I calculated the band gaps of 8 crystals of three elements with DSH, using the unnamed code, and collect the results in the table below. All calculations start from structures that I relaxed previously with r2SCAN. The mean atomic mass is given for reference and comes from the chemical formula, not from any calculation.

| crystal | structure | band gap (eV) | mean atomic mass (u) |
|---|---|---|---|
| ZnGeO3 | R-3 | 5.7 | 37.20 |
| CdCN2 | R-3m | 4.5 | 38.11 |
| AlCuO2 | P6_3/mmc | 4.2 | 30.63 |
| CrBiO3 | R3c | 3.9 | 61.79 |
| AlCuS2 | P6_3/mmc | 3.0 | 38.66 |
| ZnCd3S4 | I-42m | 2.8 | 66.36 |
| AlCuSe2 | P6_3/mmc | 2.2 | 62.12 |
| TaCd2N3 | C2/m | 2.1 | 74.63 |

The band gap ranges from 2.1 eV for TaCd2N3 to 5.7 eV for ZnGeO3. Crystals with a higher mean atomic mass tend to have a smaller band gap, although the trend is not strict.

The trend breaks down for ZnGeO3 relative to AlCuO2. Its mean atomic mass is higher, at 37.20 u against 30.63 u, but its band gap is larger, at 5.7 eV against 4.2 eV. I find a clear difference in band gap between CdCN2 and AlCuS2, 4.5 eV against 3.0 eV, even though their mean atomic masses are close at 38.11 u and 38.66 u. Along AlCuO2 4.2 eV, AlCuS2 3.0 eV, AlCuSe2 2.2 eV, where one element descends its group, each step brings a drop in the band gap. Averaged over the 3 crystals that contain oxygen, the band gap is 4.6 eV. For the other crystals the mean is 2.9 eV.